# Calculated outward shift of the neighbours, maximum shift of a host atom and defect formation energy of indium vacancies in crystals that contain nitrogen

Below are the outward shift of the neighbours, maximum shift of a host atom and defect formation energy of 13 indium vacancies in crystals that contain nitrogen. None of these numbers comes from experiment. They were all calculated in the unnamed code at the r2SCAN level.

```
crystal     crystal structure                                                                              defect  mean outward shift of neighbours (Å)  max. shift of a host atom (Å)  defect formation energy (eV)
Sc2InN3                 P-3m1                                                        In vacancy, cell of 47 atoms                                  0.10                            0.1                           5.4
Y2GaInN4                 R-3m                                                        In vacancy, cell of 31 atoms                                  0.12                            0.1                           6.0
YSc5In2N8                 R3m                                          In vacancy (site 2 of 2), cell of 47 atoms                                  0.12                            0.1                           5.6
YSc2InN4                I-4m2              In vacancy, −0.75% biaxial strain in the (001) plane, cell of 39 atoms                                  0.13                            0.1                           4.8
InN                 rock salt                                                        In vacancy, cell of 31 atoms                                  0.16                            0.2                           4.6
Sc4In3N7                 C2/m                                          In vacancy (site 2 of 2), cell of 27 atoms                                  0.12                            0.2                           5.2
AlGa3In2N6               P3m1                                          In vacancy (site 1 of 2), cell of 35 atoms                                  0.04                            0.2                           5.8
YInN2                  P4/mmm                                                        In vacancy, cell of 31 atoms                                  0.21                            0.2                           4.2
In4As2PN                  R3m                                          In vacancy (next to 1 N), cell of 31 atoms                                  0.22                            0.2                           4.6
InAlN2                  I-42d                                                        In vacancy, cell of 31 atoms                                  0.33                            0.3                           6.0
Al2In2P3N                P3m1                                  In vacancy (next to 3 N and 1 P), cell of 31 atoms                                  0.24                            0.4                           4.6
In2AsN                    R3m  In vacancy (3-fold site), −2% biaxial strain in the (0001) plane, cell of 27 atoms                                  0.49                            0.5                           2.6
In5As2P2N                 R3m                                          In vacancy (site 2 of 5), cell of 29 atoms                                  0.52                            0.8                           2.9
```

- The maximum shift of a host atom and the outward shift of the neighbours tend to rise together in this table. A crystal with a larger maximum shift of a host atom will most often have a larger outward shift of the neighbours. A few may break the pattern.
- The trend does not hold for every pair. Compare the In vacancy in AlGa3In2N6 with the In vacancy in YSc2InN4. The maximum shift of a host atom of the In vacancy in AlGa3In2N6 is 0.2 Å, that of the In vacancy in YSc2InN4 is 0.1 Å. But the outward shift of the neighbours of the In vacancy in AlGa3In2N6 is smaller, at 0.04 Å against 0.13 Å.
- Now group the crystals. Take the 3 that contain arsenic. Their outward shift of the neighbours averages 0.41 Å. For the rest, the average is 0.16 Å.